The table below lists the maximum gap near the Fermi level and distance to the site's neighbours of 10 point defects in crystals that contain oxygen, all calculated with PBEsol in Quantum ESPRESSO 7.5.

| crystal | crystal structure | defect | max. gap near the Fermi level (eV) | mean distance to neighbours (Å) |
|---|---|---|---|---|
| Cs2O | Pnnm | Cl-doped, cell of 24 atoms | 0.28 | 3.258 |
| BaZrO3 | cubic perovskite | Sr-doped, cell of 40 atoms | 3.18 | 2.928 |
| La2O3 | P-3m1 | 11.1% F, −1% biaxial strain in the (0001) plane | 3.11 | 2.813 |
| Zn3GaInO6 | R3m | 5.56% F | 0.70 | 2.294 |
| HfO2 | P2_1/c | Y-doped, cell of 24 atoms | 4.24 | 2.260 |
| HfSn3O8 | C222 | 4.17% N | 1.07 | 2.115 |
| MgO2 | R-3m | Li-doped, cell of 24 atoms | 2.61 | 2.105 |
| MgZnO2 | Pmn2_1 | In-doped, cell of 32 atoms | 1.52 | 2.096 |
| Cu2O | Pn-3m | Cr-doped, cell of 24 atoms | 0.21 | 1.932 |
| Si3GeO8 | C2 | Ga-doped, cell of 24 atoms | 4.60 | 1.825 |

Among the crystals in the table, Ga-doped Si3GeO8 has the largest maximum gap near the Fermi level at 4.60 eV, and Cr-doped Cu2O has the smallest at 0.21 eV. In this table, distance to the site's neighbours and maximum gap near the Fermi level do not appear to be related in any clear way. With a distance to the site's neighbours of 2.294 Å for Zn3GaInO6 with 5.56% F and 2.260 Å for Y-doped HfO2, the two are almost equal in distance to the site's neighbours. Their maximum gap near the Fermi level values, 0.70 eV and 4.24 eV, are not.